Computed density, band gap and volume per atom for crystals that contain hafnium

Using SIESTA 5.4.2 at the revPBE level, the density, band gap and volume per atom were worked out for 8 crystals that contain hafnium, as the table shows. Measured band gaps are usually larger than those calculated with revPBE.

```
crystal       structure  density (g/cm³)  band gap (eV)  volume per atom (Å³)
ZrHfO4           I4_1/a              7.9           4.22                11.669
HfTi2O6              C2              3.1           3.65                21.732
ZrHfPb2O6         Fm-3m              8.8           2.34                14.786
Ba3HfSn2O9        P-3m1              7.1           1.71                15.141
HfV2        cubic Laves              9.2           0.00                16.786
HfNbN2            P-6m2             10.9           0.00                11.435
HfCr2       cubic Laves             10.3           0.00                15.130
ZrHfNbN3         P2_1/m              9.5           0.00                11.790
```

The 4 crystals that contain oxygen had a mean band gap of 2.98 eV, the rest one of 0.00 eV. Crystals with a larger band gap mostly had a lower density. A counterexample came from ZrHfO4 and HfTi2O6: with 4.22 eV the band gap of ZrHfO4 was larger than the 3.65 eV of HfTi2O6, but its density of 7.9 g/cm³ was higher than 3.1 g/cm³.